Films that contain strontium: surface energy, mean nearest-neighbour distance and density of states near the Fermi level

We look at 10 films that contain strontium. Their surface energy, mean nearest-neighbour distance and density of states near the Fermi level were calculated with PBEsol. The code was Quantum ESPRESSO 7.5.

```
crystal          crystal structure    film  surface energy (J/m²)  mean nearest-neighbour distance (Å)  DOS within 0.2 eV of the Fermi level (states/eV per atom)
SrLa(11-20)                WC type   5.8 Å                   0.61                                3.654                                                       1.67
BaSrSi4(100)                 I-4m2   4.5 Å                   0.85                                2.600                                                       0.60
SrFeCuO3(010)                 Amm2   3.9 Å                   0.75                                1.930                                                       0.31
SrScSi2Sn2(010)               Amm2   4.2 Å                   0.66                                2.815                                                       0.58
SrAu2As2(100)               P4/nmm   4.5 Å                   0.59                                2.650                                                       0.44
SrCu2Sb2(100)               P4/nmm   9.1 Å                   0.69                                2.705                                                       0.42
BaSrRuO4(100)                 I4mm   3.9 Å                   0.85                                2.114                                                       0.70
Sr2CuO4(001)                I4/mmm  12.2 Å                   0.57                                2.080                                                       0.60
SrFe2O3(100)                  Cmmm   7.7 Å                   0.84                                1.988                                                       0.59
SrAuSi3(100)                  I4mm   6.6 Å                   0.89                                2.631                                                       0.48
```

Sorting by mean nearest-neighbour distance gives no clear order in density of states near the Fermi level. The two look unrelated in this set. SrLa(11-20) has the highest density of states near the Fermi level, at 1.67 states/eV per atom. SrFeCuO3(010) has the lowest, at 0.31 states/eV per atom.